Mean nearest-neighbour distance and maximum atomic spin moment calculated for films with (111) faces

For 13 films with (111) faces, the mean nearest-neighbour distance and maximum atomic spin moment were obtained from PBE calculations carried out in GPAW 26.7.0, and the results are compiled below.

```json
[
  {"crystal": "CeB6(111)", "crystal structure": "Pm-3m", "film": "7.1 Å", "mean nearest-neighbour distance (Å)": 1.81, "max. spin moment of an atom (μB)": 0.51},
  {"crystal": "TiBe3B2(111)", "crystal structure": "–", "film": "11 Å, Ti at the surface", "mean nearest-neighbour distance (Å)": 2.01, "max. spin moment of an atom (μB)": 0.40},
  {"crystal": "Co(111)", "crystal structure": "fcc", "film": "10.2 Å", "mean nearest-neighbour distance (Å)": 2.46, "max. spin moment of an atom (μB)": 1.79},
  {"crystal": "Ni3Au2(111)", "crystal structure": "–", "film": "10 Å, Au at the surface", "mean nearest-neighbour distance (Å)": 2.48, "max. spin moment of an atom (μB)": 0.73},
  {"crystal": "MnNi3(111)", "crystal structure": "Cu3Au type", "film": "6.2 Å", "mean nearest-neighbour distance (Å)": 2.49, "max. spin moment of an atom (μB)": 3.56},
  {"crystal": "CoRh(111)", "crystal structure": "–", "film": "8 Å, Rh at the surface", "mean nearest-neighbour distance (Å)": 2.49, "max. spin moment of an atom (μB)": 1.87},
  {"crystal": "Fe3Pd(111)", "crystal structure": "Cu3Au type", "film": "6.5 Å", "mean nearest-neighbour distance (Å)": 2.60, "max. spin moment of an atom (μB)": 2.86},
  {"crystal": "Ag2Ru(111)", "crystal structure": "antifluorite", "film": "3.6 Å", "mean nearest-neighbour distance (Å)": 2.63, "max. spin moment of an atom (μB)": 1.79},
  {"crystal": "TiTa4(111)", "crystal structure": "–", "film": "10 Å, Ti at the surface", "mean nearest-neighbour distance (Å)": 2.71, "max. spin moment of an atom (μB)": 0.65},
  {"crystal": "PtRh(111)", "crystal structure": "–", "film": "9 Å, Rh at the surface", "mean nearest-neighbour distance (Å)": 2.73, "max. spin moment of an atom (μB)": 0.71},
  {"crystal": "Ti3Ag(111)", "crystal structure": "Cu3Au type", "film": "4.7 Å", "mean nearest-neighbour distance (Å)": 2.76, "max. spin moment of an atom (μB)": 0.20},
  {"crystal": "Fe2Au(111)", "crystal structure": "–", "film": "7 Å, Fe at the surface", "mean nearest-neighbour distance (Å)": 2.76, "max. spin moment of an atom (μB)": 2.98},
  {"crystal": "CeY2Sn9(111)", "crystal structure": "–", "film": "8 Å, Y at the surface", "mean nearest-neighbour distance (Å)": 3.25, "max. spin moment of an atom (μB)": 0.73}
]
```

Within this table, the mean nearest-neighbour distance shows no systematic dependence on the maximum atomic spin moment. A mean maximum atomic spin moment of 0.42 μB is found for the 3 crystals that contain titanium, and of 1.75 μB for the others.